# Crystals of space group R3 that contain oxygen: calculated transverse speed of sound, mean nearest-neighbour distance and density

This table gathers calculated values of transverse speed of sound, mean nearest-neighbour distance and density for 15 crystals of space group R3 that contain oxygen. The calculations used PBEsol and were run in VASP.

| crystal | transverse speed of sound (km/s) | mean nearest-neighbour distance (Å) | density (g/cm³) |
|---|---|---|---|
| Mg2TiSnO6 | 4.087 | 1.9739 | 4.794 |
| ScAlGaBiO6 | 3.378 | 1.9799 | 6.833 |
| ScAl2BiO6 | 3.859 | 1.9553 | 6.462 |
| Mg2SiSnO6 | 4.474 | 1.8783 | 4.924 |
| MgHfZnSnO6 | 3.452 | 2.0141 | 7.085 |
| Mg2SiGeO6 | 5.048 | 1.8533 | 4.381 |
| AlFeBi2O6 | 2.560 | 1.9962 | 8.451 |
| ZrTiCd2O6 | 2.575 | 2.0286 | 6.127 |
| ScIn3O6 | 3.210 | 2.1044 | 6.449 |
| HfTiCd2O6 | 3.134 | 2.0193 | 7.649 |
| Y2GaInO6 | 3.259 | 2.0767 | 5.983 |
| TiCd2SnO6 | 2.689 | 2.0247 | 6.508 |
| Lu2InSbO6 | 2.468 | 2.1736 | 8.280 |
| LuAl2InO6 | 3.724 | 1.9339 | 7.215 |
| LuAlIn2O6 | 3.189 | 2.0002 | 7.534 |

As a general tendency, the mean nearest-neighbour distance is smaller in crystals whose transverse speed of sound is higher. Y2GaInO6 and AlFeBi2O6 go against this trend: Y2GaInO6 has the higher transverse speed of sound of the two (3.259 km/s against 2.560 km/s), yet its mean nearest-neighbour distance is larger (2.0767 Å against 1.9962 Å). ScIn3O6 and TiCd2SnO6 do not follow the tendency either, since ScIn3O6 has the higher transverse speed of sound (3.210 km/s vs. 2.689 km/s) while its mean nearest-neighbour distance is larger than that of TiCd2SnO6 (2.1044 Å vs. 2.0247 Å). The 4 crystals that contain magnesium have a mean transverse speed of sound of 4.265 km/s, compared with 3.095 km/s for the rest.